Below are density of states near the Fermi level, formation energy, mean nearest-neighbour distance and density of 15 crystals that contain tungsten. All values were calculated with r2SCAN in VASP.

| crystal | structure | DOS within 0.2 eV of the Fermi level (states/eV per atom) | formation energy (eV/atom) | mean nearest-neighbour distance (Å) | density (g/cm³) |
|---|---|---|---|---|---|
| VWO5 | I4mm | 0.32 | −2.246 | 1.8174 | 4.512 |
| W2N | R-3m | 0.55 | −0.130 | 2.1708 | 17.422 |
| HfW2CN2 | P3m1 | 0.42 | −0.461 | 2.1709 | 15.035 |
| WN | rock salt | 0.65 | 0.305 | 2.1713 | 16.048 |
| TaW2MoN4 | Amm2 | 0.42 | −0.548 | 2.1844 | 14.029 |
| Hf2WC3 | I4/mmm | 0.33 | −0.716 | 2.2210 | 13.727 |
| Cr5W3 | Cmm2 | 0.62 | 0.310 | 2.4689 | 12.730 |
| VW2Si3 | Cm | 0.46 | −0.222 | 2.4798 | 9.940 |
| TaW2Si3 | Cm | 0.44 | −0.231 | 2.5386 | 11.805 |
| WSi | Cmmm | 0.53 | 0.258 | 2.5408 | 12.294 |
| AlRhRuW | P4mm | 0.58 | −0.499 | 2.6004 | 12.307 |
| TiRu2W | P4/mmm | 0.67 | −0.303 | 2.6409 | 12.335 |
| HfWSi | half-Heusler | 0.95 | 0.638 | 2.6642 | 11.133 |
| Re7W3 | P3m1 | 0.87 | 0.184 | 2.7182 | 20.281 |
| TaW6 | R-3 | 0.34 | −0.053 | 2.7420 | 18.800 |

Crystals with a higher formation energy mostly have a higher density of states near the Fermi level as well. Compare TaW6 and AlRhRuW: the formation energy is higher for TaW6 (−0.053 eV/atom, against −0.499 eV/atom), but the density of states near the Fermi level is lower (0.34 states/eV per atom, against 0.58 states/eV per atom).

A further exception: WSi has a higher formation energy than TiRu2W, 0.258 eV/atom against −0.303 eV/atom, but its density of states near the Fermi level is lower, 0.53 states/eV per atom against 0.67 states/eV per atom. Formation energy ranges from −2.246 eV/atom for VWO5 to 0.638 eV/atom for HfWSi.

Whether each of these crystals can be made is beyond what these calculations show. Some are known only on paper.